Calculated maximum gap near the Fermi level and maximum atomic spin moment of point defects in crystals that contain barium

Calculations with r2SCAN+rVV10 in the unnamed code were carried out for 12 point defects in crystals that contain barium. The table gives the resulting maximum gap near the Fermi level and maximum atomic spin moment.

```json
[
  {"crystal": "BaSi2", "crystal structure": "Pnma", "defect": "Au-doped, cell of 48 atoms", "max. gap near the Fermi level (eV)": 0.330, "max. spin moment of an atom (μB)": 0.10},
  {"crystal": "BaNiO2", "crystal structure": "Cmcm", "defect": "Fe-doped, cell of 32 atoms", "max. gap near the Fermi level (eV)": 0.347, "max. spin moment of an atom (μB)": 2.38},
  {"crystal": "Ba2In2O5", "crystal structure": "Ima2", "defect": "P-doped, cell of 36 atoms", "max. gap near the Fermi level (eV)": 0.771, "max. spin moment of an atom (μB)": 0.47},
  {"crystal": "BaZrO3", "crystal structure": "cubic perovskite", "defect": "Fe-doped, cell of 40 atoms", "max. gap near the Fermi level (eV)": 0.874, "max. spin moment of an atom (μB)": 3.43},
  {"crystal": "BaLiP", "crystal structure": "P-62m", "defect": "Ge-doped, cell of 27 atoms", "max. gap near the Fermi level (eV)": 1.148, "max. spin moment of an atom (μB)": 0.25},
  {"crystal": "BaSnO3", "crystal structure": "cubic perovskite", "defect": "Fe-doped, cell of 40 atoms", "max. gap near the Fermi level (eV)": 1.257, "max. spin moment of an atom (μB)": 3.50},
  {"crystal": "Ba3Nb2ZnO9", "crystal structure": "P-3m1", "defect": "Nb vacancy, cell of 29 atoms", "max. gap near the Fermi level (eV)": 1.602, "max. spin moment of an atom (μB)": 0.87},
  {"crystal": "BaS2", "crystal structure": "C2/c", "defect": "Ba vacancy, cell of 23 atoms", "max. gap near the Fermi level (eV)": 1.645, "max. spin moment of an atom (μB)": 0.11},
  {"crystal": "BaZr2SnO6", "crystal structure": "Pmm2", "defect": "Bi-doped, cell of 40 atoms", "max. gap near the Fermi level (eV)": 2.083, "max. spin moment of an atom (μB)": 0.17},
  {"crystal": "BaSr2MgGe2O8", "crystal structure": "P-3m1", "defect": "P-doped, cell of 28 atoms", "max. gap near the Fermi level (eV)": 2.909, "max. spin moment of an atom (μB)": 0.30},
  {"crystal": "BaAl2O4", "crystal structure": "P6_322", "defect": "P-doped, cell of 42 atoms", "max. gap near the Fermi level (eV)": 2.961, "max. spin moment of an atom (μB)": 0.43},
  {"crystal": "Ba4Zr3O10", "crystal structure": "I4/mmm", "defect": "Na-doped, cell of 34 atoms", "max. gap near the Fermi level (eV)": 3.701, "max. spin moment of an atom (μB)": 0.11}
]
```

The maximum gap near the Fermi level and the maximum atomic spin moment do not appear to be related in any systematic way here. Among the crystals in the table, 9 contain oxygen. Their mean maximum atomic spin moment is 1.30 μB, while that of the rest is 0.15 μB. No crystal in the table exceeds the maximum atomic spin moment of Fe-doped BaSnO3, which is 3.50 μB, and none falls below that of Au-doped BaSi2, which is 0.10 μB.